For 12 crystals that contain palladium, the mean nearest-neighbour distance and net spin moment per atom given here come from r2SCAN calculations run in the unnamed plane-wave code.

| crystal | structure | mean nearest-neighbour distance (Å) | net moment per atom (μB) |
|---|---|---|---|
| Fe2CoPd2 | I4mm | 2.54 | 1.775 |
| KEuCu5Pd5 | Cmm2 | 2.61 | 0.553 |
| CoNiPd4Sn2 | Pmmm | 2.72 | 0.196 |
| FePd | CsCl type | 2.63 | 1.783 |
| InAgPdRe | F-43m | 2.81 | 0.650 |
| CoPd8 | I4/mmm | 2.70 | 0.569 |
| KEuAg5Pd5 | Cmm2 | 2.82 | 0.568 |
| FePd3 | Cu3Au type | 2.73 | 1.115 |
| Mn2AuPd | Pmmm | 2.75 | 0.000 |
| CoPd | C2/m | 2.52 | 1.182 |
| MnFe2Ni6Pd3 | Pmm2 | 2.56 | 1.303 |
| Fe5Co4Pd | P4/mmm | 2.47 | 2.294 |

The net spin moment per atom ranges from 0.000 μB for Mn2AuPd to 2.294 μB for Fe5Co4Pd. The mean nearest-neighbour distance tends to run against the net spin moment per atom: a larger net spin moment per atom usually comes with a smaller mean nearest-neighbour distance. Compare FePd3 with KEuCu5Pd5: the net spin moment per atom is 1.115 μB against 0.553 μB, while the mean nearest-neighbour distance is 2.73 Å against 2.61 Å, so the mean nearest-neighbour distance of FePd3 is larger despite its larger net spin moment per atom.